Crystals that contain phosphorus and their volume per atom, minimum optical phonon frequency, density and band gap

The table below lists volume per atom, minimum optical phonon frequency, density and band gap for 12 crystals that contain phosphorus. All values were calculated with PBE in VASP.

```
crystal      structure  volume per atom (Å³)  min. optical phonon at Γ (cm⁻¹)  density (g/cm³)  band gap (eV)
B4Sb3P           P-43m                 16.52                           132.18             5.52            0.8
Ni2AsPS2          P2_1                 14.89                           124.70             5.34            0.0
WP2           P6_3/mmc                 16.78                            72.77             8.11            0.0
Al2In3As2P3        R3m                 25.25                            37.45             4.22            0.5
OsP2              Pnnm                 14.96                           151.93             9.33            0.8
Ga2SbP             R3m                 25.32                            57.57             4.79            0.0
P2Te          P6_3/mmc                 26.32                           −94.24             3.99            0.0
NaLaPI          P4/mmm                 30.37                           −66.60             4.37            0.3
MgZnPI            P3m1                 29.39                            55.48             3.50            0.8
In5PS4Cl2         Amm2                 30.05                           −37.23             3.70            1.0
KIn2PC            P4mm                 26.30                            58.82             3.94            0.0
TaP             I4_1md                 15.89                           138.55            11.07            0.0
```

Volume per atom and minimum optical phonon frequency mostly move in opposite directions. Where the volume per atom is larger, the minimum optical phonon frequency is usually lower. Compare In5PS4Cl2 with P2Te. In5PS4Cl2 has the larger volume per atom of the two, 30.05 Å³ against 26.32 Å³. Its minimum optical phonon frequency is still higher, −37.23 cm⁻¹ against −94.24 cm⁻¹. Likewise, KIn2PC and Al2In3As2P3 do not follow it. For volume per atom, KIn2PC comes out at 26.30 Å³ and Al2In3As2P3 at 25.25 Å³, so KIn2PC has the larger volume per atom. For minimum optical phonon frequency, KIn2PC gives 58.82 cm⁻¹ and Al2In3As2P3 gives 37.45 cm⁻¹, so the minimum optical phonon frequency of KIn2PC is higher. For minimum optical phonon frequency, OsP2 is at the top with 151.93 cm⁻¹. P2Te is at the bottom with −94.24 cm⁻¹. Please read the negative entries in the phonon table as imaginary frequencies. Each of them shows that the structure is not stable in this form. These results do not tell us which of the crystals can be made. Some have never been made and exist only on paper.